### Results for point defects in crystals that contain silicon: maximum atomic spin moment and maximum gap near the Fermi level

For 10 point defects in crystals that contain silicon, the table lists maximum atomic spin moment and maximum gap near the Fermi level. These are calculated values, obtained with HSE06@PBE in GPAW 26.7.0. The structures had already been relaxed with PBEsol before any of these calculations.

| crystal | crystal structure | defect | max. spin moment of an atom (μB) | max. gap near the Fermi level (eV) |
|---|---|---|---|---|
| MgSiO3 | C2/m | 25% Sb | 0.228 | 1.5 |
| Si5GeN8 | I-4 | N interstitial, cell of 29 atoms | 0.185 | 1.6 |
| Si3N4 | I-43d | Si-on-N antisite, cell of 28 atoms | 0.233 | 2.1 |
| Ge2SiN4 | Pm | C-doped, cell of 28 atoms | 0.227 | 2.1 |
| Si3Ge3N8 | Pm | 6.25% O | 0.200 | 2.2 |
| SiGeO4 | P2_1/c | Ag-doped, cell of 36 atoms | 0.382 | 2.4 |
| SrSiN2 | P2_1/c | N vacancy (3-fold site), cell of 31 atoms | 0.056 | 2.5 |
| SnSiO4 | C222_1 | 6.25% P | 0.315 | 2.5 |
| Si3Bi2O9 | P6_3/m | Hf-doped, cell of 28 atoms | 0.275 | 2.6 |
| Si3GeO8 | P-4 | Sb-doped, cell of 24 atoms | 0.194 | 3.3 |

I can't see any clear relation between maximum atomic spin moment and maximum gap near the Fermi level in this table. If you take the 5 crystals that contain oxygen, their mean maximum atomic spin moment comes to 0.279 μB, against 0.180 μB for the remainder. The maximum atomic spin moment is largest for Ag-doped SiGeO4, at 0.382 μB, and smallest for the N vacancy in SrSiN2, at 0.056 μB.